Crystals of four elements: densities of states near the Fermi level

The densities of states near the Fermi level given here for 7 crystals of four elements are computed values. They come from r2SCAN+rVV10 calculations carried out with VASP 6.6.1. Structural relaxation was done separately, using rev-vdW-DF2. Unlike the other columns, the mean atomic mass is not computed. It is fixed by the composition.

```
crystal     structure  mean atomic mass (u)  DOS within 0.2 eV of the Fermi level (states/eV per atom)
GaGeBiTe4         R3m                   123                                                       0.23
NbPtTe2Se2       P2/m                   117                                                       0.66
WMoP2I2         P-6m2                    99                                                       0.66
VWP2I2          P-6m2                    92                                                       1.00
Cd4TeSeS2        Pmm2                    90                                                       0.13
WMoP2Br2        P-6m2                    84                                                       1.01
HfCu2SnO4          Cm                    61                                                       0.19
```

The data give no sign of a systematic connection between mean atomic mass and density of states near the Fermi level. 3 crystals in the table contain phosphorus. Their mean density of states near the Fermi level is 0.89 states/eV per atom. The remaining crystals average 0.30 states/eV per atom.